Crystals of four elements and their calculated minimum direct gap and effective hole mass

In the table below are the minimum direct gap and effective hole mass of 9 crystals of four elements. These values were not taken from elsewhere but calculated by us with HSE06 in the unnamed code. We took the crystal structures as relaxed earlier with PBEsol. The mean atomic mass in the table is not a result of the calculations but follows directly from the formula. Calculations of this kind do not show whether all of these crystals can actually be made, and some of them exist only on paper.

```
crystal             minimum direct gap (eV)  hole mass (mₑ)  mean atomic mass (u)
Mg2ZnHg3O6 (C2/m)                     3.146            1.62                 67.65
Mg2CdHg3O6 (C2/m)                     3.141            1.57                 71.57
CaMg2Hg3O6 (C2/m)                     3.639            1.24                 65.54
La2MgHfO6 (R3)                        6.438            1.08                 57.66
Tl2HgSiTe4 (I-42m)                    0.839            0.37                143.48
TiMnRhGe (F-43m)                      1.530            0.36                 69.59
Sr2ZnAsP (Cmc2_1)                     1.318            0.35                 69.30
Cd2Si2Sb3P (C2)                       1.122            0.15                 84.66
Cd2Sn2Sb3P (C2)                       0.343            0.06                107.31
```

There is a general tendency for the minimum direct gap to be larger where the effective hole mass is larger, even if not every crystal follows it. This tendency does not hold everywhere. Mg2ZnHg3O6 has a larger effective hole mass than La2MgHfO6 (1.62 mₑ against 1.08 mₑ), yet its minimum direct gap of 3.146 eV is smaller than the 6.438 eV of La2MgHfO6. Of all the entries, Mg2ZnHg3O6 shows the largest effective hole mass, namely 1.62 mₑ, and Cd2Sn2Sb3P the smallest, namely 0.06 mₑ. For the rest of the table the mean effective hole mass is 0.26 mₑ, whereas for the 4 crystals that contain magnesium it is 1.38 mₑ.